The table below gives calculated density of states near the Fermi level, density, Fermi velocity and mean nearest-neighbour distance for 7 crystals of four elements, obtained with r2SCAN+SOC as implemented in the unnamed plane-wave code.

| crystal | DOS within 0.2 eV of the Fermi level (states/eV per atom) | density (g/cm³) | mean Fermi velocity (×10⁵ m/s) | mean nearest-neighbour distance (Å) |
|---|---|---|---|---|
| HgPbTeS (P4/mmm) | 0.4 | 8.47 | 6.4 | 2.936 |
| HgGeTeS (P4/mmm) | 0.2 | 7.37 | 7.3 | 2.854 |
| TiCuPtW (P4mm) | 0.9 | 13.78 | 2.2 | 2.643 |
| TiCuIrW (P4mm) | 0.7 | 13.96 | 2.6 | 2.613 |
| VIrRuGe (P4mm) | 0.8 | 12.62 | 3.8 | 2.588 |
| WMoSiN (Pmm2) | 0.4 | 10.47 | 3.8 | 2.265 |
| ZrTiCN (R3m) | 0.3 | 6.12 | 6.8 | 2.212 |

The highest density in the table belongs to TiCuIrW (13.96 g/cm³), and the lowest to ZrTiCN (6.12 g/cm³). Sorting the table by density shows that the Fermi velocity is mostly lower where the density is higher, though not in every case. The trend does not hold for HgGeTeS and ZrTiCN. Although HgGeTeS has the higher density of the two (7.37 g/cm³ versus 6.12 g/cm³), its Fermi velocity of 7.3 ×10⁵ m/s is higher than that of ZrTiCN (6.8 ×10⁵ m/s). Taking only the 3 crystals that contain tungsten, the mean density comes to 12.74 g/cm³. The other crystals give a mean of 8.64 g/cm³.